**Films that contain silicon: ionisation energy and mean nearest-neighbour distance**

This table contains 10 films that contain silicon and their ionisation energy and mean nearest-neighbour distance, each calculated with PBE in Quantum ESPRESSO 7.5.

| crystal | crystal structure | film | ionisation energy (eV) | mean nearest-neighbour distance (Å) |
|---|---|---|---|---|
| Si5Ge2C(100) | I-4 | 13.2 Å | 4.8 | 2.13 |
| HfSiSe(100) | P4/nmm | 7.1 Å | 4.9 | 2.61 |
| Si4Cl(111) | – | 13 Å, H-capped, Cl at the surface | 5.7 | 2.25 |
| Si2GeN4(010) | P2_1/m | 7.5 Å | 5.8 | 1.72 |
| Si3N4(0001) | P6_3/m | 5.9 Å | 6.1 | 1.67 |
| Si2N2O(010) | Cmc2_1 | 8.3 Å | 6.6 | 1.65 |
| In2Si2O7(110) | C2/m | 15.7 Å | 7.2 | 1.73 |
| SiGeO4(100) | Cmmm | 15.3 Å | 7.9 | 1.80 |
| SiO2(0001) | P3_121 | 9.2 Å | 8.4 | 1.60 |
| SiCO4(010) | Cc | 7.8 Å | 8.5 | 1.41 |

As a rule, though with exceptions, the crystals with a larger mean nearest-neighbour distance have a lower ionisation energy. The tendency does not hold for SiGeO4(100) and Si3N4(0001). The mean nearest-neighbour distance of SiGeO4(100) is larger, 1.80 Å against 1.67 Å, but its ionisation energy, 7.9 eV, is higher than that of Si3N4(0001), 6.1 eV. Of the crystals listed, HfSiSe(100) has the largest mean nearest-neighbour distance (2.61 Å) and SiCO4(010) the smallest mean nearest-neighbour distance (1.41 Å).